For 6 crystals of space group F-43m that contain ruthenium we calculated the formation energy, density of states near the Fermi level, density and lattice parameter a with r2SCAN in VASP, and the table collects those values.

| crystal | formation energy (eV/atom) | DOS within 0.2 eV of the Fermi level (states/eV per atom) | density (g/cm³) | a (Å) |
|---|---|---|---|---|
| TaRuWMo | -0.1039 | 0.695 | 14.9 | 6.30 |
| TaAlAgRu | -0.1140 | 0.894 | 11.0 | 6.31 |
| TaNbRuW | -0.1106 | 0.486 | 14.4 | 6.37 |
| HfInIrRu | -0.7265 | 0.110 | 14.6 | 6.43 |
| HfTlIrRu | -0.3652 | 0.150 | 16.5 | 6.48 |
| LaTiRuSnO6 | -2.3933 | 0.280 | 6.9 | 7.87 |

For lattice parameter a, the two ends are LaTiRuSnO6 at 7.87 Å and TaRuWMo at 6.30 Å. A crystal with a larger lattice parameter a here usually has a lower formation energy, though it isn't a strict rule.

Against the trend, TaNbRuW has a larger lattice parameter a than TaAlAgRu, 6.37 Å against 6.31 Å, and a formation energy that is higher, -0.1106 eV/atom against -0.1140 eV/atom. Take the 3 crystals that contain tantalum. Their mean lattice parameter a is 6.33 Å. For the remaining crystals it's 6.93 Å.